I used SIESTA with PBE to calculate the density of states near the Fermi level and Fermi velocity of 14 crystals that contain zinc, and the table lists the results. I took the structures from an earlier relaxation with PBEsol. The mean atomic mass is fixed by the formula of each crystal and is therefore not a calculated result.

```
crystal             DOS within 0.2 eV of the Fermi level (states/eV per atom)  mean atomic mass (u)  mean Fermi velocity (×10⁵ m/s)
ZnCu (CsCl type)                                                         0.24                 64.46                          13.698
LiZn (Fd-3m)                                                             0.30                 36.16                          10.301
HfZn2Ge (P4/mmm)                                                         0.34                 95.47                           7.572
ZnIrRuSn (P4mm)                                                          0.36                119.34                           5.865
ZnPtAs2 (R3m)                                                            0.49                102.58                           6.050
MnZn (CsCl type)                                                         0.49                 60.16                           2.916
ZnFeNi2 (Pmmm)                                                           0.63                 59.65                           3.969
ZnCo2Ge (Heusler)                                                        0.65                 63.97                           2.596
Ca2ZnAg (Amm2)                                                           0.66                 63.35                           4.794
Mn2ZnAl (P4/mmm)                                                         0.67                 50.56                           3.732
ZnRuP2 (R3m)                                                             0.70                 57.10                           3.853
ZnPt3 (Cu3Au type)                                                       0.85                162.66                           4.526
TiZnPd2 (P4/mmm)                                                         0.92                 81.52                           2.714
Zr2Zn (I4/mmm)                                                           1.08                 82.61                           3.349
```

Zr2Zn has the highest density of states near the Fermi level in the table, at 1.08 states/eV per atom, while ZnCu has the lowest, at 0.24 states/eV per atom. Crystals with a higher Fermi velocity mostly have a lower density of states near the Fermi level. Compared with MnZn, ZnPt3 has a higher Fermi velocity, 4.526 ×10⁵ m/s against 2.916 ×10⁵ m/s. Its density of states near the Fermi level, however, is higher: 0.85 states/eV per atom for ZnPt3 and 0.49 states/eV per atom for MnZn. ZnRuP2 and ZnCo2Ge also depart from the tendency. Although the Fermi velocity of ZnRuP2 is higher, at 3.853 ×10⁵ m/s compared with 2.596 ×10⁵ m/s for ZnCo2Ge, its density of states near the Fermi level (0.70 states/eV per atom) is higher than that of ZnCo2Ge (0.65 states/eV per atom).